Below you'll find outward shift of the neighbours and defect formation energy for 9 point defects in crystals that contain oxygen. These are calculated values. I used SIESTA 5.4.2 with AM05.

```
crystal    crystal structure                                                                            defect  mean outward shift of neighbours (Å)  defect formation energy (eV)
K2PO3F                  Pnma                                         K vacancy (7-fold site), cell of 27 atoms                                 0.104                           5.2
ZrHf3O8                 Pmmm                                         O vacancy (site 1 of 4), cell of 23 atoms                                −0.009                           7.1
SnO2                   I-42d                                                      Sn vacancy, cell of 23 atoms                                −0.593                           6.3
BaSnO3                P4/mmm  O vacancy (site 1 of 2), −3% biaxial strain in the (001) plane, cell of 29 atoms                                −0.196                           3.2
TiSiO4                    P2                                        Ti vacancy (site 2 of 3), cell of 35 atoms                                −0.238                          14.8
ZrTiPb2O6               Pmm2                                        O vacancy (next to 2 Zr), cell of 29 atoms                                 0.030                           5.2
BaPbSO6                F-43m                                                       S vacancy, cell of 35 atoms                                 0.502                           6.9
Li6BrClO2             P4/mmm                                                       O vacancy, cell of 29 atoms                                 0.076                           6.8
ZrSi3O8                 Cmmm                                        O vacancy (next to 3 Si), cell of 23 atoms                                 0.015                           6.0
```

Defect formation energy and outward shift of the neighbours don't seem related here. Neither one tells you much about the other. The largest outward shift of the neighbours in the table belongs to the S vacancy in BaPbSO6 (0.502 Å). The smallest belongs to the Sn vacancy in SnO2 (−0.593 Å). All defects here are neutral, and the energies refer to exchange of atoms with the pure elements.